Using GPAW with revPBE, we calculated the volume per atom, density of states near the Fermi level and Fermi velocity of 6 crystals that contain selenium. The table summarises these values. Unlike the other columns, the mean atomic mass needs no calculation of the crystal. The formula fixes it.

| crystal | structure | volume per atom (Å³) | DOS within 0.2 eV of the Fermi level (states/eV per atom) | mean atomic mass (u) | mean Fermi velocity (×10⁵ m/s) |
|---|---|---|---|---|---|
| CoSe | NiAs type | 15.0 | 0.99 | 69 | 3.11 |
| TiSe | NiAs type | 17.5 | 0.67 | 63 | 2.52 |
| ZrSe | NiAs type | 20.2 | 0.38 | 85 | 4.16 |
| CoAuSe2 | R3m | 22.2 | 0.88 | 103 | 3.44 |
| FeAuSe2 | R3m | 25.0 | 1.04 | 103 | 1.99 |
| Cd2TeSe | R-3m | 26.7 | 0.31 | 108 | 4.25 |

There is a general tendency for the density of states near the Fermi level to be lower in crystals whose Fermi velocity is higher. An exception appears with CoSe and TiSe. The density of states near the Fermi level of CoSe is higher (0.99 states/eV per atom, against 0.67 states/eV per atom for TiSe), even though CoSe has the higher Fermi velocity (3.11 ×10⁵ m/s, against 2.52 ×10⁵ m/s). Cd2TeSe has the highest Fermi velocity of the table, 4.25 ×10⁵ m/s. At the other end is FeAuSe2, with 1.99 ×10⁵ m/s.